Crystals of space group I-4 compared by mean nearest-neighbour distance and density

For 10 crystals of space group I-4, the table gives the mean nearest-neighbour distance and density that SevenNet-l3i5+D3(BJ) calculations in SevenNet yield.

```
crystal     mean nearest-neighbour distance (Å)  density (g/cm³)
MgIn2Te4                                 2.8075             5.27
GaIn4Sb5                                 2.7415             5.61
ZnIn2Te4                                 2.7086             5.81
GaInAg2Te4                               2.6960             5.95
GaIn4As5                                 2.5572             5.47
SiGe5Sn2                                 2.4622             5.24
GaIn4P5                                  2.4600             4.66
GaIn4N5                                  2.0678             6.69
ScTaGe2O8                                1.8357             6.81
Zr2SiGeO8                                1.7965             5.51
```

The density does not follow the mean nearest-neighbour distance in any clear way here.